This table covers 9 crystals of four elements. Their mean nearest-neighbour distance, effective hole mass and minimum direct gap come from HSE06 calculations run in VASP.

```
crystal             mean nearest-neighbour distance (Å)  hole mass (mₑ)  minimum direct gap (eV)
La2MgSiO6 (R-3)                                  1.9533            1.72                    5.782
MgVPO6 (Cm)                                      1.6387            5.40                    3.983
Ba2BiAsO6 (Fm-3m)                                2.1201            0.62                    3.959
ZnAlPSe (R3m)                                    2.3802            0.33                    3.085
Mg2ZnCdTe4 (Cm)                                  2.7365            0.40                    2.290
Al2AgAsSe2 (I-4m2)                               2.4681            0.39                    1.888
HgPbSeS (P3m1)                                   2.6854            0.58                    1.331
In4GeP2Te (I-42m)                                2.6277            0.11                    0.579
Cu2HgSnSe4 (I-4)                                 2.4870            0.14                    0.428
```

Of all entries, Mg2ZnCdTe4 reaches the largest mean nearest-neighbour distance (2.7365 Å) and MgVPO6 the smallest (1.6387 Å). Crystals with a larger mean nearest-neighbour distance mostly have a smaller minimum direct gap. Mg2ZnCdTe4 and Cu2HgSnSe4 run against this tendency: Mg2ZnCdTe4 has the larger mean nearest-neighbour distance (2.7365 Å against 2.4870 Å), yet its minimum direct gap is larger, 2.290 eV against 0.428 eV.